**Films with (110) faces that contain nitrogen: surface energy, band gap and mean nearest-neighbour distance**

Scope: 7 films with (110) faces that contain nitrogen. Quantities: surface energy, band gap and mean nearest-neighbour distance. All were calculated with PBEsol in VASP 6.6.1.

| crystal | crystal structure | film | surface energy (J/m²) | band gap (eV) | mean nearest-neighbour distance (Å) |
|---|---|---|---|---|---|
| YScN2(110) | P4/mmm | 11.7 Å | 1.052 | 0.0 | 2.2608 |
| TiN(110) | rock salt | 4.5 Å | 3.141 | 0.0 | 2.0433 |
| ZrTiCN(110) | P4/mmm | 11.2 Å | 1.392 | 0.0 | 2.1495 |
| Ti4CN3(110) | P4/mmm | 8.5 Å | 1.546 | 0.0 | 2.0328 |
| ZrHfCN(110) | P4/mmm | 4.6 Å | 1.865 | 0.0 | 2.2018 |
| MgTaN2(110) | P4/mmm | 10.9 Å | 1.342 | 0.0 | 2.1097 |
| YInN2(110) | P4/mmm | 4.8 Å | 0.912 | 0.0 | 2.2703 |

The mean nearest-neighbour distance of YInN2(110) is the largest in the set (2.2703 Å). The mean nearest-neighbour distance of Ti4CN3(110) is the smallest (2.0328 Å). Crystals with a larger mean nearest-neighbour distance mostly have a lower surface energy. ZrHfCN(110) and MgTaN2(110) go against this. ZrHfCN(110) has the larger mean nearest-neighbour distance (2.2018 Å against 2.1097 Å), yet its surface energy is higher: 1.865 J/m² against 1.342 J/m².